### Data on effective electron mass and band gap for crystals that contain indium

Using Quantum ESPRESSO 7.5 with LDA, we calculated the effective electron mass and band gap of 12 crystals that contain indium, and the results are collected in the table. Structures used here were relaxed beforehand with PBEsol. The mean atomic mass needs no calculation beyond the formula itself.

| crystal | structure | electron mass (mₑ) | band gap (eV) | mean atomic mass (u) |
|---|---|---|---|---|
| InI | Cmcm | 0.183 | 0.9 | 120.86 |
| AlGa2InAs4 | Pm | 0.025 | 0.3 | 72.62 |
| AlIn3N4 | P-43m | 0.082 | 0.6 | 53.43 |
| Zn2AlInP2S2 | R3m | 0.144 | 0.8 | 49.83 |
| YScInN3 | P3m1 | 0.471 | 1.1 | 48.45 |
| ScInN2 | R-3m | 0.693 | 1.8 | 46.95 |
| GaInO3 | P6_3/mmc | 0.193 | 1.5 | 46.51 |
| InBN2 | I-42d | 0.350 | 1.9 | 38.41 |
| ScAlInN3 | P3m1 | 0.521 | 1.6 | 38.13 |
| ScAl2InN4 | P3m1 | 0.294 | 1.7 | 33.72 |
| ScAl2InO6 | P-3m1 | 0.451 | 2.9 | 30.97 |
| Al3InO6 | R3 | 0.368 | 3.6 | 29.18 |

Crystals with a larger effective electron mass mostly have a larger band gap as well, though not without exceptions. For YScInN3 (effective electron mass 0.471 mₑ, band gap 1.1 eV) and InBN2 (effective electron mass 0.350 mₑ, band gap 1.9 eV), the tendency fails: the larger effective electron mass belongs to YScInN3, yet its band gap is smaller. Splitting the table, the 5 crystals that contain scandium average 0.486 mₑ in effective electron mass, while the others average 0.192 mₑ.